The formation energy, bulk modulus and Young's modulus of crystals of space group P3m1 from calculation

For 16 crystals of space group P3m1, the table gives the formation energy, bulk modulus and Young's modulus as calculated with SevenNet-0 in SevenNet. Unlike the other columns, the mean atomic mass follows directly from the formula.

| crystal | mean atomic mass (u) | formation energy (eV/atom) | bulk modulus (GPa) | Young's modulus (GPa) |
|---|---|---|---|---|
| CoNi2Pt2Si4 | 75 | -0.41 | 183.54 | 62.18 |
| Zn5HgSe2S4 | 68 | -0.65 | 59.92 | 60.35 |
| TiWC | 81 | -0.56 | 224.10 | 247.58 |
| Al3CuAg | 50 | -0.09 | 92.85 | 23.72 |
| AlInB2N4 | 27 | -0.42 | 177.81 | 106.02 |
| Mg2ZnCd3Se2S4 | 61 | -0.88 | 50.66 | 41.61 |
| PtRhRu2 | 125 | 0.06 | 261.64 | 144.53 |
| YZr3HfAlN2 | 75 | -1.03 | 124.80 | 112.35 |
| Mg5HgSe2S4 | 51 | -1.14 | 47.66 | 42.06 |
| Co3Ru3WMo | 95 | -0.05 | 290.17 | 156.91 |
| Si3Sn2C5 | 38 | 0.30 | 181.80 | 244.16 |
| GaIn2Sb3 | 111 | -0.12 | 36.76 | 34.16 |
| MnCdTe2 | 106 | -0.30 | 35.13 | 21.66 |
| Co3NiSiGe | 56 | -0.34 | 193.31 | 70.66 |
| AlCuIr | 94 | -0.29 | 196.80 | 132.22 |
| Al3AsP2 | 36 | -0.59 | 83.35 | 92.18 |

Crystals with a higher Young's modulus tend to have a higher bulk modulus. YZr3HfAlN2 runs against this tendency: its Young's modulus is higher than that of CoNi2Pt2Si4 (112.35 GPa vs. 62.18 GPa), but its bulk modulus is lower (124.80 GPa vs. 183.54 GPa). Averaged over the 3 crystals that contain selenium, the Young's modulus is 48.01 GPa. The remaining crystals average 111.41 GPa.